### Mean nearest-neighbour distance, Fermi velocity and formation energy of crystals of space group P-6m2

For 7 crystals of space group P-6m2, the table gives the mean nearest-neighbour distance, Fermi velocity and formation energy as calculated with PBE. The calculations were run in VASP 6.6.1. The mean atomic mass needs no calculation of this kind, since it follows from the formula of each crystal.

| crystal | mean nearest-neighbour distance (Å) | mean Fermi velocity (×10⁵ m/s) | mean atomic mass (u) | formation energy (eV/atom) |
|---|---|---|---|---|
| InCuPCl | 2.609 | 4.39 | 61.20 | 0.0751 |
| Mo2SiP | 2.468 | 4.28 | 62.74 | -0.5064 |
| Fe2TeS | 2.427 | 2.36 | 67.84 | 0.0218 |
| Ni2CuMo | 2.557 | 3.41 | 69.22 | 0.0873 |
| Mo2SbP | 2.540 | 4.54 | 86.16 | -0.1850 |
| CoRhRu2 | 2.578 | 4.00 | 91.00 | 0.0874 |
| LaAuO2 | 2.393 | 3.12 | 91.97 | -1.7469 |

On the whole, the formation energy tends to be higher where the mean nearest-neighbour distance is larger. Compare InCuPCl and Ni2CuMo: the mean nearest-neighbour distance is larger for InCuPCl (2.609 Å, against 2.557 Å), but the formation energy is lower (0.0751 eV/atom, against 0.0873 eV/atom).